# Comparing crystals that contain rhodium by net spin moment per atom and volume per atom

For 8 crystals that contain rhodium, we calculated the net spin moment per atom and volume per atom with PBE+U, using VASP, and gathered the results in the table. One property here is not a result of the calculations at all: the mean atomic mass follows from the formula alone.

| crystal | structure | net moment per atom (μB) | volume per atom (Å³) | mean atomic mass (u) |
|---|---|---|---|---|
| VRh2O6 | P4_2/mnm | 0.000 | 10.5 | 39 |
| Cr2RhP2O10 | P2_1/c | 0.333 | 11.7 | 29 |
| NaMnRhF6 | P4_2nm | 0.000 | 13.6 | 33 |
| Sr4VRhO8 | P4/mmm | 0.000 | 13.9 | 45 |
| RbNiRhF6 | Imma | 0.000 | 15.7 | 40 |
| Eu4Rh3Ir7B4 | R-3m | 1.505 | 15.8 | 128 |
| Gd2Rh12As7 | P-3 | 0.679 | 16.1 | 99 |
| EuTlRh | Pnma | 2.350 | 24.4 | 153 |

Among the 3 crystals that contain oxygen, the mean net spin moment per atom is 0.111 μB. The remaining crystals average 0.907 μB. Look down the table and a trend appears: crystals whose net spin moment per atom is larger usually have a volume per atom that is larger. Cr2RhP2O10 and RbNiRhF6 go against this trend. Cr2RhP2O10 has the larger net spin moment per atom (0.333 μB against 0.000 μB), yet its volume per atom is smaller, at 11.7 Å³ against 15.7 Å³.